# Calculated Debye temperature and mean nearest-neighbour distance for crystals that contain lead

The values of Debye temperature and mean nearest-neighbour distance shown here for 19 crystals that contain lead come from PET-OMat-S calculations carried out in UPET.

| crystal | elastic Debye temperature (K) | mean nearest-neighbour distance (Å) |
|---|---|---|
| Si4PbC5 (I-4) | 746.8 | 1.93 |
| SrFe2PbO6 (P4/mmm) | 479.6 | 2.12 |
| GaPb2SbO6 (P4/mmm) | 418.2 | 2.13 |
| TiTaPb2O6 (P4/mmm) | 402.5 | 2.16 |
| ZrTiPb2O6 (P4mm) | 312.7 | 2.05 |
| Cu2PbO3 (Cmmm) | 308.3 | 2.04 |
| Si5GePb2 (Cmm2) | 273.8 | 2.49 |
| La2Sn5Pb (Pmmm) | 201.6 | 3.39 |
| Ag2SnPbS4 (C2/m) | 196.3 | 2.72 |
| Sn2Pb2TeSe2S (P4/mmm) | 192.2 | 3.01 |
| HgPbSeS (P4/mmm) | 177.6 | 2.92 |
| Pb4Te2SeS (C2/m) | 177.3 | 3.11 |
| Ge3PbTe2SeS (Pm) | 173.8 | 2.71 |
| Pb4Te3S (Pm-3m) | 168.2 | 3.23 |
| Ba4Sn3PbS8 (P1) | 163.6 | 2.78 |
| Pb4Se5S3 (Cm) | 161.9 | 2.78 |
| Sn2PbTe2Se (P3m1) | 149.0 | 3.09 |
| PtPb (NiAs type) | 148.2 | 2.83 |
| AgPb (P4/nmm) | 134.7 | 3.01 |

The mean nearest-neighbour distance is largest for La2Sn5Pb and smallest for Si4PbC5, at 3.39 Å and 1.93 Å respectively. The Debye temperature and the mean nearest-neighbour distance run roughly against each other in this table, in that a higher Debye temperature usually comes with a smaller mean nearest-neighbour distance. Comparing La2Sn5Pb and Pb4Se5S3 shows an exception. The Debye temperature is higher for La2Sn5Pb (201.6 K) than for Pb4Se5S3 (161.9 K). The mean nearest-neighbour distance, however, is larger for La2Sn5Pb (3.39 Å) than for Pb4Se5S3 (2.78 Å).